Point defects in crystals that contain oxygen: calculated maximum atomic spin moment, maximum gap near the Fermi level, distance to the site's neighbours and change in volume per atom

Calculated maximum atomic spin moment, maximum gap near the Fermi level, distance to the site's neighbours and change in volume per atom of 8 point defects in crystals that contain oxygen are collected in the table. All values were obtained with PBE in VASP.

```
crystal    crystal structure                                            defect  max. spin moment of an atom (μB)  max. gap near the Fermi level (eV)  mean distance to neighbours (Å)  change in volume (%)
NbAlPb2O6               Pmm2                                           16.7% N                              0.46                                 0.3                             2.01                  0.67
GeSnO4                  Cmmm                        Cr-doped, cell of 24 atoms                              1.97                                 0.4                             1.95                 -0.02
Al2O3                   Pnnm                                           8.33% P                              0.35                                 0.9                             2.27                  2.62
WMoPb2O8                 I-4                        Ga-doped, cell of 24 atoms                              0.41                                 1.2                             2.71                 -0.80
BaZrO3                  Cmmm  16.7% N, +0.8% biaxial strain in the (110) plane                              0.50                                 1.8                             2.16                  0.51
Li2VAlO4                P2/m                        Ga-doped, cell of 32 atoms                              1.80                                 1.9                             2.02                  1.25
Ba2ZrSnO6              Fm-3m                         V-doped, cell of 40 atoms                              0.98                                 1.9                             2.01                 -1.95
YTaO4                   P2/c                        Ti-doped, cell of 24 atoms                              0.13                                 3.6                             2.05                 -1.15
```

The largest maximum atomic spin moment in the set belongs to Cr-doped GeSnO4, at 1.97 μB, while Ti-doped YTaO4 has the smallest maximum atomic spin moment, at 0.13 μB. Where the maximum atomic spin moment is larger, the distance to the site's neighbours is usually smaller. Compared with Ti-doped YTaO4, Ga-doped WMoPb2O8 has a larger maximum atomic spin moment (0.41 μB against 0.13 μB) but a larger distance to the site's neighbours (2.71 Å against 2.05 Å), contrary to the trend.